**Calculated lattice parameter a, Poisson's ratio and Debye temperature for crystals of space group I-4m2 that contain tellurium**

The numbers below are calculated, not measured. They give lattice parameter a, Poisson's ratio and Debye temperature for 15 crystals of space group I-4m2 that contain tellurium, from PET-OMat-S+D3(BJ) runs in UPET 0.3.1.

| crystal | a (Å) | Poisson's ratio | elastic Debye temperature (K) |
|---|---|---|---|
| Mg5TeSe4 | 4.26 | 0.3659 | 221.68 |
| Zn5Te3Se2 | 4.20 | 0.3076 | 230.59 |
| Cd2HgTe3 | 4.63 | 0.3784 | 128.67 |
| Hg5TeSe4 | 4.43 | 0.3676 | 139.78 |
| Mg3TeSe2 | 4.31 | 0.3679 | 211.38 |
| MgCd2Te3 | 4.60 | 0.3689 | 151.08 |
| Zn2HgTe2Se | 4.30 | 0.3226 | 190.33 |
| MgZn2Te2Se | 4.26 | 0.3287 | 213.93 |
| Zn3TeSe2 | 4.11 | 0.3137 | 242.35 |
| MgCd4TeS4 | 4.23 | 0.3788 | 198.74 |
| CdHg4Te5 | 4.63 | 0.3466 | 140.63 |
| ZnCd2Te3 | 4.49 | 0.3458 | 166.54 |
| Zn2CdTe2Se | 4.29 | 0.3067 | 214.00 |
| Cd5TeSe4 | 4.39 | 0.3686 | 169.52 |
| ZnHg2Te3 | 4.51 | 0.3422 | 150.10 |

Of these crystals, 9 contain selenium. Their mean lattice parameter a is 4.28 Å, against 4.51 Å for the rest. If you sort by lattice parameter a, the Debye temperature mostly drops as you go. A larger lattice parameter a tends to mean a lower Debye temperature. Compare MgCd2Te3 with Hg5TeSe4. MgCd2Te3 has a larger lattice parameter a (4.60 Å against 4.43 Å). Its Debye temperature, though, is higher: 151.08 K against 139.78 K. Zn2CdTe2Se and MgCd4TeS4 are another exception. Zn2CdTe2Se has the larger lattice parameter a, 4.29 Å against 4.23 Å. Still, its Debye temperature is higher, 214.00 K against 198.74 K.